### Crystals of space group P-6m2 that contain sulfur: calculated elastic constant C44 and formation energy

The table below lists the elastic constant C44 and formation energy of 10 crystals of space group P-6m2 that contain sulfur, all calculated with MACE-MPA-0+D3(BJ) in MACE.

```
crystal    C44 (GPa)  formation energy (eV/atom)
WMoTe2S2          13                       -0.53
MoSnS4            10                       -0.53
In2SeS            14                       -0.55
GaInSeS           10                       -0.56
Ga2SeS            11                       -0.66
AlGaIn2S6         39                       -0.76
WMoS4             11                       -0.97
Y2GaInS6          32                       -1.37
Y4As2S3           25                       -1.63
Hf2SO              7                       -1.88
```

The formation energy does not follow the elastic constant C44 in any obvious way here.